Computed density of states near the Fermi level and Fermi velocity of crystals that contain copper

The table below lists the density of states near the Fermi level and Fermi velocity of 17 crystals that contain copper, calculated with LDA in Elk 10.4.9. I should mention that the geometries were relaxed with PBEsol before these calculations were done.

\begin{tabular}{lrrr}
\hline
crystal & structure & DOS within 0.2 eV of the Fermi level (states/eV per atom) & mean Fermi velocity (×10⁵ m/s) \\
\hline
CuAgAuSn & F-43m & 0.23 & 10.8 \\
MgZnCu2 & Heusler & 0.26 & 12.3 \\
AlCu3 & Fm-3m & 0.27 & 11.8 \\
Cu3As & Cu3Au type & 0.29 & 9.2 \\
AlCu & CsCl type & 0.32 & 9.1 \\
ZrZnCu2 & Heusler & 0.33 & 5.6 \\
AlGaCu & Pmmm & 0.33 & 10.3 \\
CuSe & P4\_2/mmc & 0.34 & 7.6 \\
CuS & P4\_2/mmc & 0.38 & 6.5 \\
NiCu3 & I4/mmm & 0.44 & 5.7 \\
TiAl2Cu & P4/mmm & 0.46 & 4.6 \\
CuO & P4\_2/mmc & 0.55 & 3.0 \\
LaCu2Si & R-3m & 0.58 & 4.7 \\
ThCu2 & P6/mmm & 0.69 & 4.1 \\
CoCuAgSn & F-43m & 0.75 & 4.4 \\
CuIr2W & P4/mmm & 0.79 & 5.3 \\
Ta2CuW & P4/mmm & 0.85 & 3.3 \\
\hline
\end{tabular}

Of all the crystals here, MgZnCu2 has the highest Fermi velocity (12.3 ×10⁵ m/s), while CuO has the lowest (3.0 ×10⁵ m/s). The Fermi velocity and the density of states near the Fermi level mostly move in opposite directions here: when the Fermi velocity is higher, the density of states near the Fermi level tends to be lower. This does not hold for CuIr2W and CuO. Although CuIr2W has a higher Fermi velocity, 5.3 ×10⁵ m/s against 3.0 ×10⁵ m/s, its density of states near the Fermi level of 0.79 states/eV per atom is higher than the 0.55 states/eV per atom of CuO.